Density and volume per atom of crystals that contain tantalum

Below are the density and volume per atom for 8 crystals that contain tantalum. All values were calculated with mBEEF using VASP 6.6.1.

```
crystal	structure	density (g/cm³)	volume per atom (Å³)
TaNbBi2O8	P2	8.4	13.452
Ta2P3	P-6m2	9.1	16.563
TiTaN	P4/nmm	10.8	12.441
TaGe	Cmmm	11.5	18.330
Ti2Ta3	I4/mmm	12.5	17.003
TaRuN	P4/nmm	14.0	11.739
Ta2Ni	I4/mcm	15.6	14.967
Ta4NiPt	I422	16.9	16.010
```

Comparing the volume per atom with the density does not reveal any clear pattern here. The density follows from two numbers, the mean atomic mass in u and the volume per atom in Å³. Their ratio, multiplied by 1.6605, is the density in g/cm³.